All 12 films that contain indium in the table were calculated in GPAW with PBE, and the band gap, surface energy and work function given are the resulting values.

```json
[
  {"crystal": "InAgS2(11-20)", "crystal structure": "R-3m", "film": "5.7 Å", "band gap (eV)": 0.000, "surface energy (J/m²)": 0.60, "work function (eV)": 4.63},
  {"crystal": "InAs(010)", "crystal structure": "rock salt", "film": "10.2 Å", "band gap (eV)": 0.000, "surface energy (J/m²)": 0.48, "work function (eV)": 4.52},
  {"crystal": "InSb(010)", "crystal structure": "Pmmn", "film": "6.0 Å", "band gap (eV)": 0.000, "surface energy (J/m²)": 0.18, "work function (eV)": 4.33},
  {"crystal": "GaInSb2(010)", "crystal structure": "Cm", "film": "11.6 Å", "band gap (eV)": 0.000, "surface energy (J/m²)": 0.24, "work function (eV)": 4.32},
  {"crystal": "InAg(11-20)", "crystal structure": "WC type", "film": "4.9 Å", "band gap (eV)": 0.000, "surface energy (J/m²)": 0.54, "work function (eV)": 4.26},
  {"crystal": "In4CuAg(100)", "crystal structure": "I422", "film": "6.9 Å", "band gap (eV)": 0.000, "surface energy (J/m²)": 0.48, "work function (eV)": 4.02},
  {"crystal": "InCd(010)", "crystal structure": "Cmmm", "film": "11.8 Å", "band gap (eV)": 0.000, "surface energy (J/m²)": 0.39, "work function (eV)": 3.99},
  {"crystal": "Al2In(10-10)", "crystal structure": "CdI2 type", "film": "13.3 Å", "band gap (eV)": 0.000, "surface energy (J/m²)": 0.28, "work function (eV)": 3.96},
  {"crystal": "In2B(001)", "crystal structure": "Pnnm", "film": "5.7 Å", "band gap (eV)": 0.000, "surface energy (J/m²)": 0.64, "work function (eV)": 3.89},
  {"crystal": "InHg(11-20)", "crystal structure": "R-3m", "film": "11.1 Å", "band gap (eV)": 0.000, "surface energy (J/m²)": 0.29, "work function (eV)": 3.83},
  {"crystal": "InTl(110)", "crystal structure": "Imma", "film": "11.3 Å", "band gap (eV)": 0.000, "surface energy (J/m²)": 0.26, "work function (eV)": 3.59},
  {"crystal": "NaIn2(10-11)", "crystal structure": "P6/mmm", "film": "5.5 Å", "band gap (eV)": 0.000, "surface energy (J/m²)": 0.33, "work function (eV)": 3.35}
]
```

Set against each other, the work function and the surface energy of these crystals show no clear connection. In this set, InSb(010) has the lowest surface energy, at 0.18 J/m², and In2B(001) the highest surface energy, at 0.64 J/m². The mean surface energy is 0.54 J/m² for the 3 crystals that contain silver and 0.34 J/m² for all the others.